The table below gives minimum direct gaps for 17 crystals that contain fluorine, calculated with PBE0 using VASP 6.6.1. The atomic positions and cell shapes were taken from a prior relaxation with PBE. The mean atomic mass is included for reference. It follows from the formula and involves no calculation of the crystal.

```
crystal,structure,mean atomic mass (u),minimum direct gap (eV)
CsAuF2,R-3m,92,2.833
PbF2,fluorite,82,6.658
PbBrF,P4/nmm,102,4.357
MgF2,Imma,21,9.336
ScF3,ReO3 type,25,9.914
Na2BrF,Pmmn,36,5.228
RbBF4,P4/mbm,29,9.029
CsAgF2,R-3m,70,4.694
CsSbF6,R-3,46,7.908
CaF2,fluorite,26,10.212
MgF2,fluorite,21,9.799
ScF3,R-3c,25,9.431
MgF2,rutile,21,9.855
RbAlF4,P4/mbm,31,10.007
LaLuF6,P2/m,53,9.813
NaAsF6,R-3,26,7.796
RbTlF4,P4/mbm,61,5.219
```

Across the table, a larger minimum direct gap tends to go with a lower mean atomic mass. RbAlF4 and MgF2 (Imma) are an example where the tendency fails: the minimum direct gap of RbAlF4 is larger (10.007 eV against 9.336 eV), and still its mean atomic mass, 31 u, is higher than the 21 u found for MgF2 (Imma). If you separate the 3 crystals that contain caesium from the others, their mean minimum direct gap is 5.145 eV, against 8.332 eV for the remainder.